# Computed values of electron affinity, ionisation energy and minimum direct gap in films with (11-20) faces

Each row of the table is one of 10 films with (11-20) faces. The columns hold electron affinity, ionisation energy and minimum direct gap. These were obtained from calculations with r2SCAN in VASP 6.6.1. The structures used here come from a prior relaxation with PBE.

| crystal | crystal structure | film | electron affinity (eV) | ionisation energy (eV) | minimum direct gap (eV) |
|---|---|---|---|---|---|
| AlInP2(11-20) | R3m | 4.0 Å | 3.6 | 5.990 | 2.5 |
| Cd5Te4S(11-20) | R3m | 9.2 Å | 3.9 | 5.689 | 1.8 |
| KNaCl2(11-20) | R-3m | 10.6 Å | 1.2 | 6.250 | 5.1 |
| Mg2SeS(11-20) | R3m | 10.3 Å | 3.0 | 6.407 | 3.4 |
| Si2GeSn(11-20) | P3m1 | 4.1 Å, H-capped | 2.6 | 5.637 | 3.4 |
| Mg2AsI(11-20) | R3m | 11.2 Å | 3.5 | 5.138 | 1.7 |
| Al2Ga3P5(11-20) | R3m | 7.8 Å | 4.2 | 5.806 | 1.9 |
| Y2Te2O(11-20) | P-6m2 | 8.0 Å | 3.2 | 4.444 | 1.3 |
| AlAs(11-20) | wurtzite | 6.1 Å | 4.4 | 5.704 | 1.6 |
| YAlN2(11-20) | R3m | 6.8 Å | 1.9 | 3.623 | 1.8 |

In this table, a larger minimum direct gap tends to go with a higher ionisation energy. The tendency has exceptions. Compare Si2GeSn(11-20) with Al2Ga3P5(11-20). The minimum direct gap is 3.4 eV for Si2GeSn(11-20) and 1.9 eV for Al2Ga3P5(11-20), so it is larger for Si2GeSn(11-20). The ionisation energy is 5.637 eV for Si2GeSn(11-20) and 5.806 eV for Al2Ga3P5(11-20), which is lower for Si2GeSn(11-20). A further exception concerns YAlN2(11-20) and AlAs(11-20). Of the two, YAlN2(11-20) has the larger minimum direct gap: 1.8 eV compared with 1.6 eV. Yet the ionisation energy of YAlN2(11-20) is lower than that of AlAs(11-20): 3.623 eV compared with 5.704 eV.